**Summary: maximum atomic spin moment and maximum gap near the Fermi level of point defects in crystals that contain fluorine**

For 9 point defects in crystals that contain fluorine I computed the maximum atomic spin moment and maximum gap near the Fermi level with LDA in Quantum ESPRESSO 7.5. The table gives the results.

| crystal | crystal structure | defect | max. spin moment of an atom (μB) | max. gap near the Fermi level (eV) |
|---|---|---|---|---|
| RbMnF3 | cubic perovskite | Cu-doped, cell of 40 atoms | 4.0 | 1.53 |
| Li3FeF6 | P-31m | Ni-doped, cell of 30 atoms | 3.8 | 1.22 |
| MgF2 | rutile | 25% O, −2.4% biaxial strain in the (001) plane | 0.8 | 5.47 |
| VF4 | – | Mo-doped, sheet, cell of 20 atoms | 0.7 | 2.91 |
| BaCaCl2F2 | P4mm | O-doped, cell of 24 atoms | 0.6 | 3.92 |
| Sr2CaF6 | P-3m1 | Cu interstitial, cell of 37 atoms | 0.3 | 1.74 |
| MgZnF4 | Cmmm | Mg vacancy, cell of 23 atoms | 0.2 | 5.24 |
| CaF2 | fluorite | F vacancy, cell of 23 atoms | 0.0 | 5.71 |
| SrF2 | fluorite | F vacancy, cell of 23 atoms | 0.0 | 5.61 |

The maximum gap near the Fermi level and the maximum atomic spin moment tend to run against each other: a larger maximum gap near the Fermi level mostly comes with a smaller maximum atomic spin moment. An exception to this tendency: MgF2 with 25% O has a maximum gap near the Fermi level of 5.47 eV, above the 1.74 eV of the Cu interstitial in Sr2CaF6, but its maximum atomic spin moment (0.8 μB) is larger than that of the Cu interstitial in Sr2CaF6 (0.3 μB). At the top of the range in maximum gap near the Fermi level is the F vacancy in CaF2 with 5.71 eV, at the bottom Ni-doped Li3FeF6 with 1.22 eV.